For 11 crystals of four elements, we calculated the volume per atom, longitudinal speed of sound, transverse speed of sound and bulk modulus with PET-OMat-S as implemented in UPET 0.3.1.

\begin{tabular}{lrrrrr}
\hline
crystal & structure & volume per atom (Å³) & longitudinal speed of sound (km/s) & transverse speed of sound (km/s) & bulk modulus (GPa) \\
\hline
Hf2NbCN2 & P-3m1 & 11.7 & 6.301 & 3.633 & 255 \\
Nb4Co4SiGe3 & P-43m & 15.4 & 6.301 & 3.470 & 181 \\
IrRuW2O10 & Cm & 13.5 & 6.473 & 3.459 & 187 \\
TiNbAl2Ru4 & R-3m & 14.5 & 6.317 & 3.360 & 213 \\
MgSiAsP & I2\_12\_12\_1 & 22.6 & 6.011 & 3.260 & 64 \\
ZrTiPdSi3 & Amm2 & 16.0 & 5.884 & 3.088 & 125 \\
Al4In2As5P & Cm & 24.8 & 5.140 & 2.910 & 63 \\
MnCr3Co4Ge4 & C2/m & 12.2 & 5.581 & 2.872 & 168 \\
CoNiPtRu & Pmm2 & 12.8 & 5.094 & 2.842 & 204 \\
ZrNi2IrSi4 & Pm & 14.3 & 5.569 & 2.817 & 152 \\
MnFeNiPd & Pmmm & 13.0 & 4.335 & 2.537 & 90 \\
\hline
\end{tabular}

The highest transverse speed of sound in the table belongs to Hf2NbCN2, at 3.633 km/s, and the lowest transverse speed of sound to MnFeNiPd, at 2.537 km/s. Crystals with a higher longitudinal speed of sound tend to have a higher transverse speed of sound as well. IrRuW2O10 and Hf2NbCN2 run against this tendency. IrRuW2O10 has the higher longitudinal speed of sound of the two (6.473 km/s against 6.301 km/s), yet its transverse speed of sound is lower (3.459 km/s against 3.633 km/s). The 3 crystals that contain nickel have a mean transverse speed of sound of 2.732 km/s, compared with 3.256 km/s for the others.

Calculations such as these cannot show whether every crystal in the set can be made. Some are known only on paper.